Here I collect 15 point defects in crystals that contain oxygen and give their gap between filled and empty levels and defect formation energy, each calculated with PBEsol using SIESTA.

```
crystal    crystal structure                                     defect  gap between filled and empty levels (eV)  defect formation energy (eV)
NaTaGeO5                C2/c               Ta vacancy, cell of 31 atoms                                     0.178                         18.70
WO3                ReO3 type                W vacancy, cell of 31 atoms                                     0.000                         18.12
ZrO2                  P2_1/c               Zr vacancy, cell of 23 atoms                                     0.000                         16.66
Y2TaNbO8                  P2  Y vacancy (site 1 of 2), cell of 23 atoms                                     0.000                         14.98
ScAl3O6                P-3m1               Sc vacancy, cell of 39 atoms                                     0.000                         13.90
AlBiO3                   R3c               Al vacancy, cell of 39 atoms                                     0.000                         11.36
MgZn3O4                 Amm2               Mg vacancy, cell of 31 atoms                                     0.000                          8.43
LaYTa2O8                  P2  O vacancy (site 2 of 4), cell of 23 atoms                                     0.877                          6.76
La2SeO2                P-3m1                O vacancy, cell of 29 atoms                                     0.260                          6.53
LaLuY2O6                P3m1          Lu interstitial, cell of 31 atoms                                     0.000                          4.10
Ta2O5                   Cmmm  O vacancy (site 2 of 3), cell of 27 atoms                                     0.507                          2.04
SiGe2SnO8                 C2          Ge interstitial, cell of 25 atoms                                     1.918                          0.36
ZrHfO4                  Pmmn        Zr-on-Hf antisite, cell of 48 atoms                                     4.083                          0.22
LiAlW2O8                  P2          Al interstitial, cell of 25 atoms                                     0.017                         -1.18
HfSiO4                I4_1/a        Hf-on-Si antisite, cell of 24 atoms                                     4.612                         -1.31
```

The defect formation energy ranges from -1.31 eV for the Hf-on-Si antisite in HfSiO4 to 18.70 eV for the Ta vacancy in NaTaGeO5. Crystals with a larger gap between filled and empty levels mostly have a lower defect formation energy. The tendency does not hold for the Ta vacancy in NaTaGeO5 and the Al vacancy in AlBiO3. The gap between filled and empty levels of the Ta vacancy in NaTaGeO5 is 0.178 eV and that of the Al vacancy in AlBiO3 is 0.000 eV, but the defect formation energy of the Ta vacancy in NaTaGeO5, 18.70 eV, is higher than the 11.36 eV of the Al vacancy in AlBiO3.